This table lists the mean nearest-neighbour distance and formation energy of 10 crystals of space group R3m. All values were calculated with r2SCAN in VASP 6.6.1.

```
crystal       mean nearest-neighbour distance (Å)  formation energy (eV/atom)
K2TaNbO6                                     2.10                       -2.89
ZrHf2Ti2N5                                   2.20                       -1.95
Al4P3N                                       2.19                       -0.71
YNbNi2Sn2                                    2.55                       -0.57
Be2Cd3Te5                                    2.63                       -0.43
Al2In5Sb2As5                                 2.59                       -0.36
ZnHg2PbTe4                                   2.82                       -0.27
CuGeAsSe                                     2.37                       -0.20
NiCu2Ag3Sn2                                  2.66                        0.09
HfGe2Sn                                      2.64                        0.21
```

In this set, HfGe2Sn has the highest formation energy: 0.21 eV/atom. K2TaNbO6 lies at the other end, with -2.89 eV/atom. There is a trend here. As the formation energy goes up, the mean nearest-neighbour distance tends to go up too. Expect some exceptions. Here is a case that breaks the rule. CuGeAsSe has a formation energy of -0.20 eV/atom, Be2Cd3Te5 one of -0.43 eV/atom. So the formation energy is higher for CuGeAsSe. Its mean nearest-neighbour distance is 2.37 Å, though, and that is smaller than 2.63 Å for Be2Cd3Te5. We see the same kind of exception for HfGe2Sn and ZnHg2PbTe4. The formation energy is higher for HfGe2Sn (0.21 eV/atom) than for ZnHg2PbTe4 (-0.27 eV/atom). The mean nearest-neighbour distance does not follow. It is smaller for HfGe2Sn (2.64 Å) than for ZnHg2PbTe4 (2.82 Å). Now group the crystals. Take the 3 that contain tin. Their formation energy averages -0.09 eV/atom. For the rest, the average is -0.97 eV/atom.